The formation energy and mean nearest-neighbour distance given here for 14 crystals that contain bismuth are calculated values, obtained with SevenNet-0+D3(BJ) in SevenNet. The column of mean atomic mass is taken from the formulae and does not depend on the calculations.

```
crystal,formation energy (eV/atom),mean nearest-neighbour distance (Å),mean atomic mass (u)
Bi3SbTe6 (Cm),-0.225,3.067,151.43
BiSbTe3 (R3m),-0.199,3.060,142.71
Bi2Sb2Te5Se (R3m),-0.234,3.038,137.85
Bi4Te4SeS (P2/m),-0.336,3.027,145.74
Bi4Sb4Te3Se3S6 (Pm),-0.302,2.773,106.75
BiSCl (Pnma),-0.828,2.736,92.16
Ca12BiSb3P2O3 (Fmm2),-1.706,2.585,55.48
BiF3 (Fm-3m),-2.234,2.471,66.49
RbKBi2F8 (P2/m),-2.620,2.391,57.88
Ba2TaBiO6 (Fm-3m),-2.653,2.243,76.06
Ba2TaBiO6 (R-3),-2.668,2.188,76.06
Ba2NbBiO6 (Amm2),-2.462,2.152,67.25
Ga2InBiO6 (P-3m1),-1.683,2.029,55.92
AlBiO3 (P3m1),-1.844,2.014,56.79
```

With -0.199 eV/atom, the formation energy of BiSbTe3 is the highest in the table. That of Ba2TaBiO6 (R-3), -2.668 eV/atom, is the lowest. Crystals with a larger mean nearest-neighbour distance tend to have a higher formation energy as well. One departure is seen for RbKBi2F8, whose mean nearest-neighbour distance of 2.391 Å is larger than the 2.029 Å of Ga2InBiO6, while its formation energy of -2.620 eV/atom is lower than the -1.683 eV/atom of Ga2InBiO6. Crystals that contain tellurium, 5 in number, average -0.259 eV/atom in formation energy, while the remaining crystals average -2.078 eV/atom.